## Results for crystals of space group I-42d: longitudinal speed of sound, volume per atom and lattice thermal conductivity at 300 K

My calculations with PBEsol in the unnamed code gave the longitudinal speed of sound, volume per atom and lattice thermal conductivity at 300 K of the 8 crystals of space group I-42d shown in the table.

| crystal | longitudinal speed of sound (km/s) | volume per atom (Å³) | lattice thermal conductivity at 300 K (W/(m K)) |
|---|---|---|---|
| GaAgSe2 | 3.9 | 24.3 | 1.3 |
| In2BiAs | 3.3 | 32.7 | 3.9 |
| CdGeAs2 | 4.2 | 25.0 | 6.5 |
| InCuTe2 | 3.6 | 29.6 | 8.5 |
| CuInS2 | 4.8 | 20.8 | 11.5 |
| AlGaBi2 | 3.3 | 31.9 | 13.7 |
| CdPbP2 | 3.9 | 26.5 | 15.0 |
| ZnBeS2 | 6.6 | 16.5 | 21.1 |

Crystals with a larger volume per atom mostly have a lower longitudinal speed of sound, though this is a tendency and not a strict rule. An example that breaks the pattern is CdGeAs2 compared with GaAgSe2. Its volume per atom (25.0 Å³) is larger than that of GaAgSe2 (24.3 Å³), and still its longitudinal speed of sound (4.2 km/s) is higher than the 3.9 km/s of GaAgSe2.